## Young's modulus, longitudinal speed of sound and Poisson's ratio of crystals of space group R-3, calculated values

The following table reports calculated Young's modulus, longitudinal speed of sound and Poisson's ratio for 12 crystals of space group R-3. The calculations were made with PET-OMAD-S, and UPET was used throughout. The column of mean atomic mass is derived from the chemical formulae rather than from the calculations.

```json
[
  {"crystal": "MgTiO3", "Young's modulus (GPa)": 223.2, "mean atomic mass (u)": 24, "longitudinal speed of sound (km/s)": 8.53, "Poisson's ratio": 0.2789},
  {"crystal": "Li2NbVO6", "Young's modulus (GPa)": 237.9, "mean atomic mass (u)": 25, "longitudinal speed of sound (km/s)": 7.98, "Poisson's ratio": 0.2246},
  {"crystal": "Si", "Young's modulus (GPa)": 106.7, "mean atomic mass (u)": 28, "longitudinal speed of sound (km/s)": 7.22, "Poisson's ratio": 0.2841},
  {"crystal": "Li2NbSbO6", "Young's modulus (GPa)": 213.4, "mean atomic mass (u)": 32, "longitudinal speed of sound (km/s)": 7.05, "Poisson's ratio": 0.2466},
  {"crystal": "ZrSn3O8", "Young's modulus (GPa)": 246.8, "mean atomic mass (u)": 48, "longitudinal speed of sound (km/s)": 6.92, "Poisson's ratio": 0.3068},
  {"crystal": "MgTiS3", "Young's modulus (GPa)": 82.5, "mean atomic mass (u)": 34, "longitudinal speed of sound (km/s)": 6.29, "Poisson's ratio": 0.3210},
  {"crystal": "NaNbO3", "Young's modulus (GPa)": 99.0, "mean atomic mass (u)": 33, "longitudinal speed of sound (km/s)": 5.56, "Poisson's ratio": 0.2918},
  {"crystal": "AlGaF6", "Young's modulus (GPa)": 103.3, "mean atomic mass (u)": 26, "longitudinal speed of sound (km/s)": 5.20, "Poisson's ratio": 0.0174},
  {"crystal": "Ta3Nb3GaPt", "Young's modulus (GPa)": 200.0, "mean atomic mass (u)": 136, "longitudinal speed of sound (km/s)": 4.62, "Poisson's ratio": 0.3193},
  {"crystal": "MgTiSe3", "Young's modulus (GPa)": 67.6, "mean atomic mass (u)": 62, "longitudinal speed of sound (km/s)": 4.50, "Poisson's ratio": 0.3182},
  {"crystal": "ZnPdF6", "Young's modulus (GPa)": 64.1, "mean atomic mass (u)": 36, "longitudinal speed of sound (km/s)": 3.85, "Poisson's ratio": 0.2022},
  {"crystal": "Pd2PtTe6", "Young's modulus (GPa)": 81.2, "mean atomic mass (u)": 130, "longitudinal speed of sound (km/s)": 3.60, "Poisson's ratio": 0.3237}
]
```

Of the crystals in the table, Pd2PtTe6 has the highest Poisson's ratio, at 0.3237, and AlGaF6 the lowest, at 0.0174. Taken as a whole, the table shows a higher mean atomic mass for crystals whose Poisson's ratio is higher. The tendency does not hold for Si and ZnPdF6. With a Poisson's ratio of 0.2841, Si lies above ZnPdF6 at 0.2022, yet the mean atomic mass of Si is lower, with 28 u against 36 u. The same irregularity appears in the comparison of MgTiO3 with AlGaF6. Here the Poisson's ratio of MgTiO3 (0.2789) is higher than that of AlGaF6 (0.0174), and yet the mean atomic mass of MgTiO3 is lower, 24 u against 26 u. The series MgTiO3 0.2789, MgTiS3 0.3210, MgTiSe3 0.3182 differs in one element only, taken successively down a group, but the Poisson's ratio does not change monotonically.